Calculated density, formation energy and lattice parameter a of crystals with the cubic perovskite structure

The density, formation energy and lattice parameter a reported here for 8 crystals with the cubic perovskite structure are calculated values. I obtained them with PBE, as implemented in VASP 6.6.1, and list them in the table. The mean atomic mass is given for reference and comes from the chemical formula, not from any calculation.

| crystal | density (g/cm³) | formation energy (eV/atom) | a (Å) | mean atomic mass (u) |
|---|---|---|---|---|
| CsGeCl3 | 3.402 | −1.36 | 5.339 | 62.4 |
| KSnI3 | 3.634 | −0.95 | 6.267 | 107.7 |
| CsGeI3 | 4.468 | −0.94 | 6.018 | 117.2 |
| TlPbI3 | 5.149 | −0.64 | 6.346 | 158.5 |
| CaRuO3 | 5.228 | −1.70 | 3.917 | 37.8 |
| LaGaSe3 | 5.905 | −0.89 | 5.004 | 89.1 |
| SrRuO3 | 6.296 | −1.78 | 3.967 | 47.3 |
| BaRuO3 | 7.218 | −1.74 | 4.039 | 57.3 |

In this set, the formation energy is highest for TlPbI3 and lowest for SrRuO3, at −0.64 eV/atom and −1.78 eV/atom respectively. The formation energy and the mean atomic mass broadly go together in this table. A higher formation energy usually comes with a higher mean atomic mass. The trend breaks down for CaRuO3 relative to SrRuO3. Its formation energy is higher, at −1.70 eV/atom against −1.78 eV/atom, but its mean atomic mass is lower, at 37.8 u against 47.3 u. In the series CaRuO3 −1.70 eV/atom, SrRuO3 −1.78 eV/atom, BaRuO3 −1.74 eV/atom, where only one element changes down a group, the formation energy does not change in one direction throughout.

Compared with experiment, PBE typically yields slightly larger volumes and thus slightly lower densities.